For each of 11 crystals of space group Pm that contain oxygen, the table gives the mean nearest-neighbour distance and band gap, computed with r2SCAN using the VASP code.

<table>
<tr><th>crystal</th><th>mean nearest-neighbour distance (Å)</th><th>band gap (eV)</th></tr>
<tr><td>ZnCdCu2O4</td><td>1.9772</td><td>0.000</td></tr>
<tr><td>TiTaNb2O8</td><td>1.9689</td><td>0.000</td></tr>
<tr><td>TiNbV2O8</td><td>1.9258</td><td>0.000</td></tr>
<tr><td>NbV3O10</td><td>1.7323</td><td>1.545</td></tr>
<tr><td>HfTi3O8</td><td>1.8604</td><td>3.351</td></tr>
<tr><td>HfSi2SnO8</td><td>1.8564</td><td>3.016</td></tr>
<tr><td>TiSi2SnO8</td><td>1.8411</td><td>1.993</td></tr>
<tr><td>ZrSi2SnO8</td><td>1.8592</td><td>2.574</td></tr>
<tr><td>ZnCdBi4O12</td><td>2.1019</td><td>0.272</td></tr>
<tr><td>FeHSeO</td><td>1.6200</td><td>0.000</td></tr>
<tr><td>NbSi2GeO8</td><td>1.8282</td><td>0.000</td></tr>
</table>

Moving one element down its group, the band gap rises at every step: TiSi2SnO8 1.993 eV, ZrSi2SnO8 2.574 eV, HfSi2SnO8 3.016 eV. There is no obvious pattern linking the mean nearest-neighbour distance to the band gap in this set. TiSi2SnO8 (1.8411 Å) and NbSi2GeO8 (1.8282 Å) are a near match in mean nearest-neighbour distance. In band gap, however, they stand well apart, at 1.993 eV and 0.000 eV. Calculations of this type do not settle whether every crystal listed here can be made, and some of them are purely hypothetical.